Calculations with PBE in GPAW 26.7.0 provided the densities of states near the Fermi level for the 9 crystals of 5 elements in the following table. Structural relaxation preceded the calculations and was done with PBEsol. Mean atomic masses were obtained from the formulas, not from the calculations.

| crystal | DOS within 0.2 eV of the Fermi level (states/eV per atom) | mean atomic mass (u) |
|---|---|---|
| Sr3Ca3ZnAu2Hg (Amm2) | 0.58 | 104.3 |
| KLaZrBiO6 (F-43m) | 0.22 | 57.4 |
| MnAl5Co2NiPt (Pm) | 0.49 | 56.1 |
| VPdPt2Si2Ge2 (Pm) | 0.50 | 93.6 |
| VNi2Pt3SiGe2 (Pm) | 0.60 | 103.0 |
| TiNbAl3RhRu4 (Amm2) | 0.40 | 72.9 |
| VNi2Pd3SiGe2 (Pm) | 0.64 | 73.4 |
| TiNbAl3NiRu4 (Amm2) | 0.41 | 68.5 |
| HfTiNbWN4 (P2/m) | 0.43 | 69.9 |

Crystals with a higher density of states near the Fermi level mostly have a higher mean atomic mass as well. Compared with TiNbAl3RhRu4, MnAl5Co2NiPt has the higher density of states near the Fermi level (0.49 states/eV per atom against 0.40 states/eV per atom), but its mean atomic mass, 56.1 u, is lower than the 72.9 u of TiNbAl3RhRu4. Split by whether they contain germanium, the crystals give mean values of density of states near the Fermi level of 0.58 states/eV per atom for the 3 that do and 0.42 states/eV per atom for those that do not. Of all entries, VNi2Pd3SiGe2 has the highest density of states near the Fermi level (0.64 states/eV per atom) and KLaZrBiO6 the lowest (0.22 states/eV per atom).